## Crystals of space group Pmn2_1 and their minimum direct gaps

Below you'll find minimum direct gaps for 14 crystals of space group Pmn2_1. These are calculated values. I used GPAW with PBEsol. I didn't relax the structures with the method used here. They had been relaxed with PBE beforehand. The mean atomic mass follows from the formula alone. The calculations don't give it.

| crystal | mean atomic mass (u) | minimum direct gap (eV) |
|---|---|---|
| Li3PO4 | 14.5 | 5.90 |
| Li3VO4 | 17.0 | 3.96 |
| Ca2SeSO6 | 28.7 | 4.26 |
| GaAlN2 | 31.2 | 2.78 |
| SnSiO4 | 35.1 | 1.45 |
| InHO2 | 37.0 | 1.68 |
| PbSO4 | 50.5 | 3.91 |
| GaInN2 | 53.1 | 0.29 |
| HfWO5 | 63.2 | 0.93 |
| Cd2SeS | 84.0 | 0.53 |
| In2SeS | 85.2 | 1.40 |
| CdPbS2 | 95.9 | 1.51 |
| CdPbSe2 | 119.4 | 1.22 |
| CdPbTe2 | 143.7 | 0.93 |

- GaInN2 has the smallest minimum direct gap here, 0.29 eV. At the other end is Li3PO4, with 5.90 eV.
- Crystals with a higher mean atomic mass mostly have a smaller minimum direct gap. It's a tendency, not a rule.
- Compare CdPbS2 with GaInN2. CdPbS2 has a higher mean atomic mass (95.9 u against 53.1 u). Its minimum direct gap, though, is larger: 1.51 eV against 0.29 eV.
- Likewise for CdPbSe2 and Cd2SeS. For CdPbSe2 the mean atomic mass is 119.4 u, for Cd2SeS it is 84.0 u. So CdPbSe2 has the higher mean atomic mass. But the minimum direct gap of CdPbSe2 (1.22 eV) is larger than that of Cd2SeS (0.53 eV).
- The series CdPbS2 1.51 eV, CdPbSe2 1.22 eV, CdPbTe2 0.93 eV changes just one element, down a group. The minimum direct gap drops each time.